Here are 17 crystals of space group Fm-3m that contain iodine with their density and lattice parameter a. The values were calculated with MACE-MPA-0, using MACE. The mean atomic mass is not a result of the calculations. It follows directly from the formula.

\begin{tabular}{lrrr}
\hline
crystal & density (g/cm³) & a (Å) & mean atomic mass (u) \\
\hline
K3MoI6 & 3.502 & 12.27 & 97.46 \\
K2TeI6 & 3.840 & 11.87 & 107.47 \\
Cs2KInI6 & 3.871 & 12.65 & 118.11 \\
K2CuSbI6 & 4.185 & 11.76 & 102.49 \\
Cs2TeI6 & 4.298 & 12.13 & 128.31 \\
Cs2SnI6 & 4.385 & 12.02 & 127.33 \\
K2TaI6 & 4.475 & 11.48 & 113.39 \\
K2ReI6 & 4.566 & 11.43 & 113.98 \\
Cs2HfI6 & 4.607 & 12.02 & 133.97 \\
Ca2AgIO6 & 4.886 & 8.24 & 41.09 \\
NaSr2IO6 & 5.040 & 8.22 & 42.11 \\
Tl2TeI6 & 5.351 & 11.72 & 144.20 \\
Ba2NaIO6 & 5.693 & 8.47 & 52.05 \\
Sr2AgIO6 & 5.695 & 8.39 & 50.60 \\
RbPb2IO6 & 6.918 & 8.85 & 72.28 \\
KPb2IO6 & 7.006 & 8.62 & 67.64 \\
NaPb2IO6 & 7.726 & 8.28 & 66.03 \\
\hline
\end{tabular}

There is a tendency for a higher mean atomic mass to go with a larger lattice parameter a. It is a tendency, not a strict rule. The tendency does not hold for Tl2TeI6 and K3MoI6. Although Tl2TeI6 has a higher mean atomic mass (144.20 u against 97.46 u), its lattice parameter a (11.72 Å) is smaller than that of K3MoI6 (12.27 Å). Look at NaPb2IO6 8.28 Å, KPb2IO6 8.62 Å, RbPb2IO6 8.85 Å, where just one element goes down the periodic table within its group. The lattice parameter a increases throughout.